### Crystals that contain gallium: effective hole mass, effective electron mass and mean nearest-neighbour distance

Here are 12 crystals that contain gallium. Their effective hole mass, effective electron mass and mean nearest-neighbour distance were calculated with r2SCAN+D3(BJ) in VASP.

```
crystal	structure	hole mass (mₑ)	electron mass (mₑ)	mean nearest-neighbour distance (Å)
GaTe	R3m	0.2	0.26	2.5447
Ga8Se5S3	P3m1	0.4	0.22	2.4050
Ga4TeSe3	P3m1	0.3	0.15	2.4698
GaTeCl	Pnnm	0.4	0.48	2.3349
GaSe	C2/m	0.3	0.30	2.4513
GaIn3Te2SeS	P3m1	0.3	0.13	2.6555
Ga2InSe3	Cm	0.3	0.13	2.4977
Ga2In6Te3Se5	Pm	0.2	0.12	2.6327
Ga3Te2S	C2/m	0.5	0.36	2.4640
Ga2SeS	Cm	0.4	0.32	2.3830
Ga4Te3Se	P-6m2	0.2	0.16	2.5207
Ga8Te2Se3S3	Cm	0.4	0.27	2.4278
```

GaIn3Te2SeS has the largest mean nearest-neighbour distance (2.6555 Å), GaTeCl the smallest (2.3349 Å). Where the effective electron mass is larger, the mean nearest-neighbour distance is mostly smaller. One exception is GaTe. Its effective electron mass is larger than that of Ga4TeSe3 (0.26 mₑ vs 0.15 mₑ), but its mean nearest-neighbour distance is larger (2.5447 Å vs 2.4698 Å).